Calculated bulk modulus and density for crystals that contain silicon

The table lists bulk modulus and density for 10 crystals that contain silicon, calculated with PBEsol in the unnamed plane-wave code.

```
crystal              bulk modulus (GPa)  density (g/cm³)
Si3P2N2 (P2_1/m)                   88.2             2.90
SiGeSn2O8 (C2)                      9.2             4.01
MgCu2SiSe2S2 (Fmm2)                75.0             4.21
Si2SnC (P31m)                     110.7             4.51
MgCuAgSiSe4 (I-4)                  62.2             4.87
CoSi2 (fluorite)                  194.5             5.10
ZrNbSi2 (R-3m)                    139.6             5.63
NbMoSi (P-62m)                    232.7             7.94
WMoSi3Ge (Amm2)                   215.6             8.82
ThCo2Si2 (I4/mmm)                 163.8             8.85
```

ThCo2Si2 has the highest density in the table, 8.85 g/cm³. The lowest density, 2.90 g/cm³, belongs to Si3P2N2. Crystals with a higher bulk modulus mostly have a higher density. Against this tendency, Si3P2N2 has a higher bulk modulus than MgCuAgSiSe4 (88.2 GPa against 62.2 GPa) and still a lower density (2.90 g/cm³ against 4.87 g/cm³).